**Computed values for crystals that contain zinc: density and mean nearest-neighbour distance**

The table summarizes OFR2 results from VASP for the density and mean nearest-neighbour distance of 9 crystals that contain zinc. Only the mean atomic mass is not computed here. It is fixed by the formula of each crystal.

```
crystal                mean atomic mass (u)  density (g/cm³)  mean nearest-neighbour distance (Å)
ZnCN2 (R-3m)                          26.35             4.15                               1.4713
ZnSe (P4_2/mnm)                       72.18             5.12                               2.4149
MgZnTe2 (P-31m)                       86.22             5.89                               2.8897
Zn5CdO6 (R32)                         44.61             6.16                               1.9879
Zn2SiSnO6 (R3)                        37.35             6.29                               1.8656
ZnCd5O6 (R32)                         60.29             6.81                               2.1369
ZnTe (NiAs type)                      96.49             6.98                               2.8420
Zn2HgSe3 (I2_12_12_1)                 94.71             7.17                               2.5133
Zn2HgTe3 (I2_12_12_1)                119.02             7.31                               2.6988
```

The mean nearest-neighbour distance spans from 1.4713 Å for ZnCN2 up to 2.8897 Å for MgZnTe2. Looking down the table, the crystals with a larger mean nearest-neighbour distance mostly show a higher mean atomic mass as well. Not every crystal follows this pattern. Compare MgZnTe2 and Zn2HgTe3, whose mean nearest-neighbour distance values are 2.8897 Å and 2.6988 Å, respectively. Although the mean nearest-neighbour distance of MgZnTe2 is larger, its mean atomic mass (86.22 u) is lower than that of Zn2HgTe3 (119.02 u).